## A table of maximum atomic spin moments for crystals of two elements

For this exercise we took 16 crystals of two elements and calculated their maximum atomic spin moments with LDA (VWN), using FLEUR MaX-R8.1. The results are in the table. All structures had been relaxed with rev-vdW-DF2 before we ran the calculations described here. Unlike the other columns, the mean atomic mass needed no calculation. We worked it out from the formula.

| crystal | structure | max. spin moment of an atom (μB) | mean atomic mass (u) |
|---|---|---|---|
| MnBr2 | R-3m | 4.5 | 72 |
| MnBr2 | CdI2 type | 4.5 | 72 |
| MnCl2 | R-3m | 4.4 | 42 |
| MnBr2 | C2/m | 4.4 | 72 |
| MnTe2 | Pa-3 | 3.1 | 103 |
| MnTe2 | CdI2 type | 2.9 | 103 |
| CrBr3 | R-3 | 2.8 | 73 |
| MnTe2 | P6_3/mmc | 2.7 | 103 |
| CoCl2 | R-3m | 2.5 | 43 |
| CrSe2 | Fd-3m | 2.3 | 70 |
| CrSe2 | Pa-3 | 2.3 | 70 |
| MoTe2 | Pa-3 | 1.4 | 117 |
| NiCl2 | fluorite | 1.4 | 43 |
| NiBr2 | CdI2 type | 1.3 | 73 |
| VSe2 | CdI2 type | 0.0 | 70 |
| CuCl2 | C2/m | 0.0 | 45 |

Among the crystals, 7 contain manganese. Their mean maximum atomic spin moment was 3.8 μB, while the others had a mean maximum atomic spin moment of 1.6 μB. Sorting the crystals by maximum atomic spin moment did not put the mean atomic mass in any clear order.